### Band gap and lattice parameter a for a set of crystals with the zinc-blende structure

What follows is a table of 16 crystals with the zinc-blende structure with their band gap and lattice parameter a, each value calculated with PBE+D4 in CP2K 2026.2.

| crystal | band gap (eV) | a (Å) |
|---|---|---|
| CuSe | 0.0 | 5.4567 |
| HgO | 0.0 | 5.2785 |
| AlAs | 1.5 | 5.6720 |
| HgSe | 0.0 | 6.2016 |
| GaP | 1.6 | 5.4450 |
| InN | 0.0 | 5.0319 |
| InAs | 0.0 | 6.1345 |
| AgSe | 0.0 | 5.8974 |
| InSb | 0.0 | 6.5605 |
| ZnS | 2.1 | 5.3891 |
| GaSb | 0.0 | 6.1356 |
| CuCl | 0.5 | 5.3727 |
| GaAs | 0.4 | 5.6826 |
| CdSe | 0.6 | 6.1364 |
| MgTe | 2.2 | 6.4729 |
| MgSe | 2.4 | 5.9737 |

The lattice parameter a and the band gap do not seem to be connected in any obvious way here. Although the lattice parameter a of AlAs (5.6720 Å) is close to that of GaAs (5.6826 Å), the two crystals are quite far apart in band gap, with 1.5 eV against 0.4 eV. No crystal in the table has a lattice parameter a above that of InSb, which is 6.5605 Å, or below that of InN, which is 5.0319 Å.